Calculated band gap, volume per atom and effective electron mass of crystals of two elements

Below are calculated values for 7 crystals of two elements. The table gives the band gap, volume per atom and effective electron mass, computed with LDA in Quantum ESPRESSO.

| crystal | structure | band gap (eV) | volume per atom (Å³) | electron mass (mₑ) |
|---|---|---|---|---|
| Sn3N4 | I-43d | 0.368 | 14.32 | 0.1 |
| K2Te | antifluorite | 2.148 | 41.45 | 0.3 |
| GeO2 | Ima2 | 3.707 | 18.36 | 0.5 |
| SiO2 | Ima2 | 5.689 | 17.62 | 0.6 |
| BeO | wurtzite | 8.070 | 6.62 | 0.7 |
| HfO2 | rutile | 3.901 | 12.12 | 0.7 |
| V2O5 | Pmmn | 1.316 | 11.52 | 1.9 |

As a tendency, the volume per atom is smaller in crystals whose effective electron mass is larger. An exception to the trend: GeO2 has a larger effective electron mass than Sn3N4 (0.5 mₑ against 0.1 mₑ), but a larger volume per atom (18.36 Å³ against 14.32 Å³). Of all crystals in the table, V2O5 has the largest effective electron mass and Sn3N4 the smallest.